### Data on crystals that contain gallium: band gaps

For 13 crystals that contain gallium, the band gaps given here were obtained from PBE calculations carried out with Quantum ESPRESSO. The geometries were taken from an earlier relaxation with PBEsol. Unlike the other columns, the mean atomic mass is derived from the formula rather than calculated.

| crystal | band gap (eV) | mean atomic mass (u) |
|---|---|---|
| AlGaIn2Te6 (P1) | 0.64 | 109.19 |
| GaInSbAs (R3m) | 0.00 | 95.31 |
| GaAlSb2 (P3m1) | 0.19 | 85.06 |
| Zn3GaNi3Bi (Amm2) | 0.00 | 81.37 |
| GaInSbN (R3m) | 0.00 | 80.08 |
| AlGa2As3 (Imm2) | 0.88 | 65.20 |
| Ti6GaIn (P-6m2) | 0.00 | 58.97 |
| Sc2Ga3BiN6 (P3m1) | 0.61 | 49.34 |
| La2ScGaO6 (P4/mmm) | 2.93 | 48.85 |
| AlGa5N6 (Cm) | 2.29 | 38.30 |
| ScAlGa2O6 (R3) | 4.04 | 30.74 |
| ScAl2GaN4 (P4mm) | 0.77 | 28.08 |
| GaInC3N6 (R3c) | 2.09 | 27.69 |

There is a general tendency for the band gap to be smaller in crystals whose mean atomic mass is higher. The tendency does not hold for every pair. AlGaIn2Te6 has the higher mean atomic mass (109.19 u against 58.97 u for Ti6GaIn), yet its band gap of 0.64 eV is larger than that of Ti6GaIn, at 0.00 eV. Another case of this kind is found in La2ScGaO6 and ScAl2GaN4. At 48.85 u, the mean atomic mass of La2ScGaO6 is higher than the 28.08 u of ScAl2GaN4, but the band gap of La2ScGaO6, 2.93 eV, is larger than the 0.77 eV of ScAl2GaN4. Sc2Ga3BiN6 and La2ScGaO6 nearly match in mean atomic mass, at 49.34 u and 48.85 u, but not in band gap, where they give 0.61 eV and 2.93 eV.